**Crystals that contain tellurium compared by effective hole mass, elastic constant C33, elastic constant C11 and effective electron mass**

This table gives calculated values of the effective hole mass, elastic constant C33, elastic constant C11 and effective electron mass for 10 crystals that contain tellurium, obtained with rev-vdW-DF2 in VASP 6.6.1.

```
crystal	hole mass (mₑ)	C33 (GPa)	C11 (GPa)	electron mass (mₑ)
WMo3Te6Se2 (P-6m2)	1.5	47.7	139	0.564
MoTeSe (P6_3mc)	1.2	52.0	150	0.538
Al2TeSe (P3m1)	0.3	31.2	78	0.502
ScSiTe3 (P-31m)	0.3	30.4	75	0.491
WTe2 (R3m)	1.3	40.8	133	0.450
Al2TeSe (P6_3mc)	0.3	33.0	78	0.426
TeBr2 (rutile)	0.6	34.2	10	0.346
Mg2Al2Te2S3 (P-3m1)	0.3	53.4	87	0.338
AlInTe2 (P-6m2)	0.2	30.1	58	0.312
Ga2TeSe (P6_3mc)	0.2	33.4	76	0.089
```

Sorted by elastic constant C11, the crystals fall roughly into the same order by elastic constant C33. A higher elastic constant C11 usually comes with a higher elastic constant C33. Al2TeSe (P3m1) and TeBr2 run against this tendency. Although the elastic constant C11 of Al2TeSe (P3m1) is higher, 78 GPa as against 10 GPa, its elastic constant C33 (31.2 GPa) is lower than that of TeBr2 (34.2 GPa). In the same way, the elastic constant C33 of WMo3Te6Se2 (47.7 GPa) is lower than that of Mg2Al2Te2S3 (53.4 GPa), even though WMo3Te6Se2 has the higher elastic constant C11 of the two (139 GPa and 87 GPa respectively).